Calculated values of the Fermi velocity, basal-plane product of resistivity and mean free path and Drude plasma energy are reported for 6 crystals of space group P4/mmm. FLEUR was used throughout, with PBE as the method. The crystal structures had been relaxed beforehand with PBEsol. The mean atomic mass was obtained from the formula and not from the calculations.

\begin{tabular}{lrrrr}
\hline
crystal & mean Fermi velocity (×10⁵ m/s) & basal-plane product of resistivity and mean free path (×10⁻¹⁶ Ω m²) & Drude plasma energy (eV) & mean atomic mass (u) \\
\hline
NbIr & 6.237 & 5.561 & 7.94 & 143 \\
NbRh & 6.205 & 5.678 & 7.71 & 98 \\
AuPt & 5.164 & 6.862 & 6.98 & 196 \\
TiAl & 3.760 & 8.125 & 4.91 & 37 \\
AgAu & 12.064 & 9.070 & 8.44 & 152 \\
ZnPt & 11.729 & 12.565 & 7.53 & 130 \\
\hline
\end{tabular}

A tendency for the Fermi velocity to be higher in crystals whose Drude plasma energy is higher can be seen in the table. Contrary to this tendency, NbIr has a higher Drude plasma energy than ZnPt (7.94 eV against 7.53 eV), while its Fermi velocity is lower (6.237 ×10⁵ m/s against 11.729 ×10⁵ m/s).